Table of mean nearest-neighbour distance and surface energy, films with (11-20) faces

The table lists the mean nearest-neighbour distance and surface energy of 11 films with (11-20) faces, calculated with PET-OMat-S in UPET 0.3.1.

\begin{tabular}{lrrrr}
\hline
crystal & crystal structure & film & mean nearest-neighbour distance (Å) & surface energy (J/m²) \\
\hline
CdTe(11-20) & wurtzite & 9.3 Å & 2.812 & 0.157 \\
InCuAuSb(11-20) & P3m1 & 6.5 Å & 2.658 & 0.626 \\
ScCuTe2(11-20) & P3m1 & 6.4 Å & 2.653 & 0.417 \\
CsCrS2(11-20) & R-3m & 3.7 Å & 2.636 & 0.084 \\
TiAs(11-20) & P6\_3/mmc & 9.0 Å & 2.495 & 1.299 \\
CdS(11-20) & wurtzite & 4.2 Å & 2.486 & 0.271 \\
CdGeP2(11-20) & R3m & 4.0 Å & 2.324 & 0.292 \\
MgZrN2(11-20) & R-3m & 4.8 Å & 2.165 & 2.656 \\
HfMoN2(11-20) & P-6m2 & 8.8 Å & 2.114 & 1.824 \\
Si2GeC(11-20) & P3m1 & 7.0 Å & 1.989 & 0.841 \\
WSiC2(11-20) & P6\_3mc & 7.7 Å & 1.898 & 1.941 \\
\hline
\end{tabular}

In most cases, the mean nearest-neighbour distance is smaller where the surface energy is higher. InCuAuSb(11-20) has a higher surface energy than CdS(11-20) (0.626 J/m² against 0.271 J/m²). Its mean nearest-neighbour distance is nevertheless larger: 2.658 Å against 2.486 Å. Mean surface energy: 0.240 J/m² for the 3 crystals that contain cadmium, 1.211 J/m² for the rest.